# Calculated effective electron mass and band gap of crystals that contain indium

Here we compare 15 crystals that contain indium in terms of their effective electron mass and band gap. The values were computed with GLLB-SC, using GPAW. These calculations start from structures previously relaxed with PBEsol. The mean atomic mass is not a result of the calculations. It follows directly from the chemical formula.

\begin{tabular}{lrrrr}
\hline
crystal & structure & electron mass (mₑ) & mean atomic mass (u) & band gap (eV) \\
\hline
Cs2NaInCl6 & Fm-3m & 0.6 & 61.63 & 5.9 \\
InBO3 & R-3c & 0.5 & 34.73 & 5.3 \\
LiInPI & R3m & 0.4 & 69.91 & 1.4 \\
Sc3InN4 & Cmmm & 0.4 & 38.21 & 2.4 \\
In2SiGeO7 & Cm & 0.4 & 40.21 & 4.9 \\
AlGa2InO6 & P-3m1 & 0.3 & 37.72 & 4.3 \\
Al3InN4 & P3m1 & 0.3 & 31.47 & 2.7 \\
GaInO3 & R3c & 0.2 & 46.51 & 3.7 \\
Al2Ga5InN8 & I-4m2 & 0.2 & 39.34 & 3.0 \\
Ga2InP3 & P3m1 & 0.1 & 57.86 & 1.9 \\
GaIn2N3 & P-3m1 & 0.1 & 56.90 & 1.1 \\
Al4GaInAs6 & P3m1 & 0.1 & 61.83 & 1.3 \\
GaIn3P4 & P-43m & 0.1 & 67.26 & 1.7 \\
AlInAs2 & P3m1 & 0.1 & 72.91 & 1.2 \\
GaIn4AsP4 & Cm & 0.1 & 72.78 & 1.2 \\
\hline
\end{tabular}

In this set, no crystal exceeds Cs2NaInCl6 in band gap (5.9 eV), and none falls below GaIn2N3 (1.1 eV). Crystals with a larger effective electron mass mostly show a larger band gap too, even if a few do not follow this pattern. One exception is LiInPI: its effective electron mass of 0.4 mₑ is larger than that of GaInO3 (0.2 mₑ), but its band gap, 1.4 eV, is smaller than the 3.7 eV of GaInO3. Averaged over the 4 crystals that contain oxygen, the band gap is 4.5 eV, compared with 2.2 eV for the remaining ones.